### Selected crystals of space group P4_2/mnm: calculated minimum direct gaps

This table contains calculated minimum direct gaps for 6 crystals of space group P4_2/mnm. Method: B3LYP. Code: the unnamed code. Crystal structures were relaxed beforehand with PBE. The column of mean atomic mass is obtained directly from the composition.

```json
[
  {"crystal": "SiO2", "minimum direct gap (eV)": 7.458, "mean atomic mass (u)": 20},
  {"crystal": "SnO2", "minimum direct gap (eV)": 2.584, "mean atomic mass (u)": 50},
  {"crystal": "ZrO2", "minimum direct gap (eV)": 5.483, "mean atomic mass (u)": 41},
  {"crystal": "Li2TiF6", "minimum direct gap (eV)": 6.816, "mean atomic mass (u)": 20},
  {"crystal": "TiO2", "minimum direct gap (eV)": 3.607, "mean atomic mass (u)": 27},
  {"crystal": "GeO2", "minimum direct gap (eV)": 3.300, "mean atomic mass (u)": 35}
]
```

- The table shows a broad inverse relation between mean atomic mass and minimum direct gap: a higher mean atomic mass usually accompanies a smaller minimum direct gap.
- An exception is ZrO2: its mean atomic mass is higher than that of TiO2 (41 u against 27 u), yet its minimum direct gap is larger (5.483 eV against 3.607 eV).
- The minimum direct gap ranges from 2.584 eV for SnO2 to 7.458 eV for SiO2.
- Down the group, the minimum direct gap decreases at each step: SiO2 7.458 eV, GeO2 3.300 eV, SnO2 2.584 eV.